Films that contain oxygen: electron affinity, band gap and ionisation energy

The electron affinity, band gap and ionisation energy shown below were not measured but calculated, with PBE in VASP, for 6 films that contain oxygen. For these calculations we started from crystal structures that had been relaxed with LDA.

```
crystal	crystal structure	film	electron affinity (eV)	band gap (eV)	ionisation energy (eV)
Sc2TiSiO7(010)	Cm	4.3 Å	1.999	3.3	5.298
TaNO(001)	P2_1/c	5.1 Å	4.859	2.0	6.828
NbBO4(110)	I4_1/amd	8.7 Å	4.998	2.8	7.827
TiSiO4(010)	Cmmm	12.5 Å	6.501	1.1	7.607
In2O3(0001)	R-3c	4.8 Å	4.157	1.3	5.442
HfTiO4(100)	I-4m2	7.7 Å	3.676	3.1	6.782
```

Reading down the column, we find that the band gap is largest for Sc2TiSiO7(010), at 3.3 eV, and smallest for TiSiO4(010), at 1.1 eV. The band gap and the electron affinity generally move in opposite directions here: where the band gap is larger, the electron affinity is usually smaller. An exception can be found in NbBO4(110) and In2O3(0001). With 2.8 eV, NbBO4(110) has a larger band gap than In2O3(0001) with 1.3 eV, yet its electron affinity (4.998 eV) is larger than the electron affinity of In2O3(0001) (4.157 eV).